### Mean nearest-neighbour distance and surface energy across films that contain platinum

Here we have 11 films that contain platinum, and the table gives their mean nearest-neighbour distance and surface energy as we calculate them with MACE-MPA-0+D3(BJ) in MACE 0.3.16.

```
crystal	crystal structure	film	mean nearest-neighbour distance (Å)	surface energy (J/m²)
ZrPtSi(001)	Pnma	7.5 Å	2.5379	2.80
TiPtSi(010)	Pnma	3.8 Å	2.5244	2.74
Ti2Pt2SiGe(11-20)	R3m	4.2 Å	2.4874	2.18
Hf2AlPt2Sb(110)	I-42d	8.8 Å	2.6300	2.02
Ca2PtO4(100)	Pbam	14.3 Å	2.1178	2.01
YPtBi(110)	half-Heusler	11.9 Å	2.8424	1.38
PtSnSe(001)	P2_13	9.5 Å	2.5652	1.04
Mg2Pt3O8(0001)	R-3m	14.5 Å	2.0275	1.00
Cs2Pt3Se2S2(110)	Fmm2	11.2 Å	2.6189	0.95
PtSnS(001)	P2_13	6.1 Å	2.4232	0.80
PtI2(001)	P2_1/c	6.7 Å	2.6171	0.61
```

Sorting by surface energy doesn't sort the crystals by mean nearest-neighbour distance in any clear way.